**Calculated band gaps for crystals of space group C2/m that contain bismuth**

The values of band gaps shown here for 13 crystals of space group C2/m that contain bismuth were obtained from calculations with PBEsol, run in VASP. The calculations start from structures that had previously been relaxed with PBE. The mean atomic mass is not a result of the calculations, but follows directly from the chemical formula.

```
crystal	mean atomic mass (u)	band gap (eV)
NiBi2	158.9	0.000
In2Ag3Bi2	138.7	0.000
Bi3Sb4Br3	135.4	0.000
GeSnBi4Te8	146.3	0.000
Ca4NbBiS8	51.3	0.000
Tl2BiSbTe4	156.2	0.229
Sr4NbBiO8	55.7	0.358
BiSbTe2S	123.6	0.388
NaBiO2	66.0	1.524
GaBiO3	65.3	1.654
NaTi2BiO6	42.4	2.742
KZr2BiO6	52.7	2.953
NaZr2BiO6	51.0	3.224
```

With mean atomic masses of 51.3 u and 51.0 u, Ca4NbBiS8 and NaZr2BiO6 are almost alike in this respect, but the band gap is 0.000 eV for Ca4NbBiS8 and 3.224 eV for NaZr2BiO6. Crystals with a higher mean atomic mass tend to have a smaller band gap, though not in every case.

The comparison of BiSbTe2S with Ca4NbBiS8 runs against the tendency: the mean atomic mass of BiSbTe2S is higher (123.6 u against 51.3 u), whereas its band gap is larger (0.388 eV against 0.000 eV). The 6 crystals that contain oxygen have a mean band gap of 2.076 eV, compared with 0.088 eV for the others.